GPAW 26.7.0 calculations with PBEsol gave the lattice parameter a and density of the 9 crystals of the CdI2 type that contain tellurium in the table.

```
crystal  a (Å)  density (g/cm³)
NbTe2    3.623             7.65
NiTe2    3.821             8.03
ZrTe2    3.860             6.79
HfTe2    3.870             8.41
CoTe2    3.728             8.12
VTe2     3.556             7.19
PdTe2    4.028             8.43
RhTe2    3.905             8.53
PtTe2    4.037            10.34
```

A larger lattice parameter a generally goes with a higher density here, though not in every case. Not every pair fits. Although the lattice parameter a of ZrTe2 is larger than that of NbTe2 (3.860 Å, 3.623 Å), its density, 6.79 g/cm³, is lower than the 7.65 g/cm³ of NbTe2. The largest lattice parameter a belongs to PtTe2, at 4.037 Å, and the smallest lattice parameter a to VTe2, at 3.556 Å.